Computed band gap and surface energy for films that contain antimony

The following 9 films that contain antimony are shown with band gap and surface energy. The calculations used PBE and were run in SIESTA 5.4.2.

<table>
<tr><th>crystal</th><th>crystal structure</th><th>film</th><th>band gap (eV)</th><th>surface energy (J/m²)</th></tr>
<tr><td>Ga3SbAs2(11-20)</td><td>P3m1</td><td>8.4 Å</td><td>0.97</td><td>0.483</td></tr>
<tr><td>PdSbS(001)</td><td>P2_13</td><td>9.4 Å</td><td>0.00</td><td>0.481</td></tr>
<tr><td>GaIn4Sb5(010)</td><td>Cm</td><td>4.6 Å</td><td>1.12</td><td>0.322</td></tr>
<tr><td>In2SbP(11-20)</td><td>R3m</td><td>8.9 Å</td><td>0.94</td><td>0.378</td></tr>
<tr><td>NiSbS(001)</td><td>P2_13</td><td>8.9 Å</td><td>0.00</td><td>0.523</td></tr>
<tr><td>Ga4InSb5(11-20)</td><td>R3m</td><td>8.9 Å</td><td>0.65</td><td>0.421</td></tr>
<tr><td>LuZrSb(100)</td><td>I4/mmm</td><td>4.3 Å</td><td>0.00</td><td>1.407</td></tr>
<tr><td>Y2Pt2BiSb(11-20)</td><td>R3m</td><td>7.1 Å</td><td>0.00</td><td>1.151</td></tr>
<tr><td>NaCu4Sb2(11-20)</td><td>R-3m</td><td>6.4 Å</td><td>0.00</td><td>0.768</td></tr>
</table>

Where the surface energy is higher, the band gap is mostly smaller. Not every pair fits. For Ga3SbAs2(11-20) the surface energy is 0.483 J/m², for Ga4InSb5(11-20) it is 0.421 J/m², so Ga3SbAs2(11-20) has the higher surface energy. Its band gap, 0.97 eV, is still larger than that of Ga4InSb5(11-20), 0.65 eV.